For this exercise, 17 films that contain gallium were calculated with MS2 in GPAW, and the table gives their band gap, ionisation energy and electron affinity. The atomic positions and cell shapes come from an earlier relaxation with PBEsol.

```json
[
  {"crystal": "AlGaO3(10-11)", "crystal structure": "R-3", "film": "8.1 Å", "band gap (eV)": 3.122, "ionisation energy (eV)": 7.42, "electron affinity (eV)": 4.295},
  {"crystal": "Al2Ga2GeO8(001)", "crystal structure": "C2/m", "film": "22.9 Å", "band gap (eV)": 1.811, "ionisation energy (eV)": 6.93, "electron affinity (eV)": 5.120},
  {"crystal": "Ga5B2N7(110)", "crystal structure": "–", "film": "11 Å, B at the surface", "band gap (eV)": 1.527, "ionisation energy (eV)": 6.36, "electron affinity (eV)": 4.831},
  {"crystal": "Al2GaP3(11-20)", "crystal structure": "P3m1", "film": "7.7 Å", "band gap (eV)": 1.646, "ionisation energy (eV)": 5.95, "electron affinity (eV)": 4.301},
  {"crystal": "Al4GaP5(100)", "crystal structure": "I-4", "film": "4.3 Å", "band gap (eV)": 0.890, "ionisation energy (eV)": 5.95, "electron affinity (eV)": 5.057},
  {"crystal": "GaN(110)", "crystal structure": "–", "film": "11 Å, Ga at the surface", "band gap (eV)": 1.741, "ionisation energy (eV)": 5.91, "electron affinity (eV)": 4.165},
  {"crystal": "GaAlP2(11-20)", "crystal structure": "R3m", "film": "7.7 Å", "band gap (eV)": 1.601, "ionisation energy (eV)": 5.88, "electron affinity (eV)": 4.276},
  {"crystal": "GaP(110)", "crystal structure": "zinc blende", "film": "7.7 Å", "band gap (eV)": 1.434, "ionisation energy (eV)": 5.63, "electron affinity (eV)": 4.194},
  {"crystal": "Ga2PN(11-20)", "crystal structure": "R3m", "film": "7.0 Å", "band gap (eV)": 1.285, "ionisation energy (eV)": 5.51, "electron affinity (eV)": 4.225},
  {"crystal": "AlGaAsP(010)", "crystal structure": "Pmc2_1", "film": "20.4 Å", "band gap (eV)": 1.325, "ionisation energy (eV)": 5.42, "electron affinity (eV)": 4.094},
  {"crystal": "GaAs(110)", "crystal structure": "zinc blende", "film": "4.0 Å", "band gap (eV)": 1.695, "ionisation energy (eV)": 5.38, "electron affinity (eV)": 3.686},
  {"crystal": "GaCuSe2(110)", "crystal structure": "I-42d", "film": "5.9 Å", "band gap (eV)": 0.672, "ionisation energy (eV)": 5.38, "electron affinity (eV)": 4.708},
  {"crystal": "Ga3AsP2(100)", "crystal structure": "I-4m2", "film": "5.8 Å", "band gap (eV)": 0.363, "ionisation energy (eV)": 5.38, "electron affinity (eV)": 5.015},
  {"crystal": "GaAlAs2(11-20)", "crystal structure": "R3m", "film": "12.1 Å", "band gap (eV)": 1.149, "ionisation energy (eV)": 5.38, "electron affinity (eV)": 4.229},
  {"crystal": "Ga3As2N(11-20)", "crystal structure": "P3m1", "film": "5.6 Å", "band gap (eV)": 0.781, "ionisation energy (eV)": 5.22, "electron affinity (eV)": 4.443},
  {"crystal": "Ga3SbAsP(11-20)", "crystal structure": "P3m1", "film": "8.1 Å", "band gap (eV)": 0.973, "ionisation energy (eV)": 5.05, "electron affinity (eV)": 4.078},
  {"crystal": "Ga2SbAs(110)", "crystal structure": "–", "film": "8 Å, Sb at the surface", "band gap (eV)": 0.549, "ionisation energy (eV)": 4.56, "electron affinity (eV)": 4.008}
]
```

Of the crystals in the table, AlGaO3(10-11) has the largest band gap, 3.122 eV, and Ga3AsP2(100) the smallest, 0.363 eV. On the whole, a larger band gap goes with a higher ionisation energy in this table. A case that runs against it is GaAs(110), whose band gap of 1.695 eV exceeds the 0.890 eV of Al4GaP5(100), while its ionisation energy of 5.38 eV is lower than the value for Al4GaP5(100), 5.95 eV. Of the crystals in the table, 7 contain arsenic. Their mean band gap is 0.976 eV, compared with 1.573 eV for all the others.